# Point defects in crystals that contain silicon: maximum atomic spin moment and gap between filled and empty levels

The table lists maximum atomic spin moment and gap between filled and empty levels for 10 point defects in crystals that contain silicon, all computed with PBEsol in GPAW. The crystal structures used here were relaxed with PBE first.

| crystal | crystal structure | defect | max. spin moment of an atom (μB) | gap between filled and empty levels (eV) |
|---|---|---|---|---|
| SiO2 | P3_221 | 16.7% Al | 0.138 | 0.000 |
| Si2GeN4 | Cc | Sb-doped, cell of 28 atoms | 0.161 | 0.000 |
| SiC7 | P-42m | Si vacancy, −1% biaxial strain in the (001) plane, cell of 31 atoms | 0.174 | 0.000 |
| Si13Ge | R3m | Si vacancy (site 2 of 13), cell of 41 atoms | 0.010 | 0.000 |
| Si4Ge3Sn | Pm | Si interstitial, +0.75% biaxial strain in the (100) plane, cell of 33 atoms | 0.000 | 0.000 |
| Si3N4 | I-43d | V-doped, cell of 28 atoms | 0.908 | 0.158 |
| Cs3La3Si2I4 | Cc | Hf-doped, cell of 24 atoms | 0.172 | 0.196 |
| SiGeO4 | Cmmm | N-doped, cell of 24 atoms | 0.288 | 0.429 |
| ZrHfSi2O8 | I-4m2 | 4.17% N | 0.271 | 0.563 |
| Si5GeN8 | Pm | N interstitial, cell of 29 atoms | 0.295 | 0.837 |

V-doped Si3N4 tops the table in maximum atomic spin moment with 0.908 μB, while the Si interstitial in Si4Ge3Sn sits at the bottom with 0.000 μB. The gap between filled and empty levels and the maximum atomic spin moment tend to move together: larger gap between filled and empty levels, larger maximum atomic spin moment. One exception is ZrHfSi2O8 with 4.17% N. Its gap between filled and empty levels is larger than that of V-doped Si3N4 (0.563 eV vs 0.158 eV), but its maximum atomic spin moment is smaller (0.271 μB vs 0.908 μB).